**Point defects in crystals that contain barium: distance to the site's neighbours and change in volume per atom**

Calculations with PBE in CP2K were carried out for 16 point defects in crystals that contain barium. The table gives the resulting distance to the site's neighbours and change in volume per atom.

```
crystal     crystal structure                                            defect  mean distance to neighbours (Å)  change in volume (%)
Ba2TiTaO6              P4/mmm                                           16.7% N                           2.0846                   3.2
Ba2HfTiO6              P4/mmm                         V-doped, cell of 40 atoms                           2.0103                  -0.4
Ba2YCu3O6              P4/mmm                                           8.33% C                           1.6061                   1.5
BaSrF4                   R-3m                        Ca-doped, cell of 24 atoms                           2.5141                  -1.9
BaSrTi2O6                 R3m                                           16.7% F                           2.2021                   0.7
Ba2ZrHfO6              P4/mmm                                          8.33% Cl                           2.5344                   5.2
Ba3Al2Si2                Immm                                            25% Ge                           2.6168                   1.0
Ba3Zr2O7               I4/mmm                                          14.3% As                           2.8936                  14.3
BaSrNb2O6               Fm-3m                         H-doped, cell of 30 atoms                           2.0835                   0.1
BaTi2As2O              P4/mmm                         Y-doped, cell of 24 atoms                           3.7926                  -4.5
BaAgAs               P6_3/mmc                        Mg-doped, cell of 24 atoms                           2.6732                   0.7
Ba3Hf2SnO9             P4/mmm                                           11.1% N                           2.1539                   1.3
Ba2TaSnO6              P4/mmm                                           16.7% H                           2.1781                   3.5
BaPt5                  P6/mmm                                            10% Ag                           2.7698                   1.0
BaRu2As2               I4/mmm                                            10% Si                           2.3535                  -0.6
BaTiO3                   Pmm2  16.7% C, +1.5% biaxial strain in the (100) plane                           2.1803                   3.9
```

The change in volume per atom ranges from -4.5 % for Y-doped BaTi2As2O to 14.3 % for Ba3Zr2O7 with 14.3% As. For these crystals, knowing the distance to the site's neighbours gives little indication of the change in volume per atom. The 3 crystals that contain arsenic have a mean change in volume per atom of -1.5 %, the remaining ones a mean of 2.6 %.